Calculations with PBE in FLEUR MaX-R8.1 give the Fermi velocity, degree of spin polarisation near the Fermi level and net spin moment per atom for the 10 crystals that contain copper in the table below. We did not relax the structures with the same method: that step had already been done with PBEsol. The mean atomic mass is fixed by the composition, so it is given here without any calculation.

```
crystal   structure  mean Fermi velocity (×10⁵ m/s)  mean atomic mass (u)  degree of spin polarisation (%)  net moment per atom (μB)
CoNiCu         Imm2                           2.381                 60.39                             73.2                      0.76
CoCuPt         P3m1                           3.739                105.85                             62.4                      0.65
CoCuAg2        Pmm2                           2.739                 84.55                             67.6                      0.40
CoCu3          Pmmm                           3.072                 62.39                             62.3                      0.37
CoCu3          R-3m                           4.502                 62.39                             47.1                      0.37
AlCo2Cu      P4/mmm                           1.949                 52.10                             73.1                      0.31
GaCoNiCu      F-43m                           2.341                 62.72                             56.0                      0.24
AlCoNiCu      F-43m                           2.318                 52.04                             56.3                      0.23
GaCoCu2     Heusler                           3.823                 63.94                             36.7                      0.17
NiCu3          R-3m                           5.476                 62.33                              9.1                      0.04
```

The net spin moment per atom ranges from 0.04 μB for NiCu3 up to 0.76 μB for CoNiCu. In most of the table, the degree of spin polarisation near the Fermi level grows with the net spin moment per atom, so that a larger net spin moment per atom tends to come with a higher degree of spin polarisation near the Fermi level. One exception: CoCuPt has a larger net spin moment per atom than AlCo2Cu (0.65 μB against 0.31 μB), while its degree of spin polarisation near the Fermi level is lower (62.4 % against 73.1 %).